For 10 crystals that contain gallium we calculated the band gaps with vdW-DF2, using SIESTA 5.4.2. The results are collected in the table below. Before these calculations, all structures had been relaxed with PBEsol. The mean atomic mass is listed for reference only. It is taken from the formula and was not calculated.

| crystal | structure | mean atomic mass (u) | band gap (eV) |
|---|---|---|---|
| Ga2In2Te3Se | Pmm2 | 104 | 0.000 |
| TiGa2Ag | P-6m2 | 74 | 0.000 |
| Mn3Ga | Pm-3n | 59 | 0.000 |
| InGaZnO4 | R3m | 45 | 1.432 |
| GaN | wurtzite | 42 | 2.031 |
| Al2Ga | P-3m1 | 41 | 0.000 |
| Al2Ga2SnO8 | C2/m | 34 | 2.721 |
| AlGa3O6 | R3 | 33 | 3.352 |
| GaAlN2 | P3m1 | 31 | 2.965 |
| ScGaSi2O7 | C2 | 26 | 4.109 |

Sorting by mean atomic mass and by band gap gives broadly opposite orders, since crystals with a higher mean atomic mass tend to have a smaller band gap. InGaZnO4 and Al2Ga go against this tendency. The mean atomic mass of InGaZnO4 (45 u) is higher than that of Al2Ga (41 u), yet its band gap (1.432 eV) is larger than the band gap of Al2Ga (0.000 eV). Group the rows into the 4 crystals that contain oxygen and the rest. The first group has a mean band gap of 2.904 eV, the second a mean of 0.833 eV.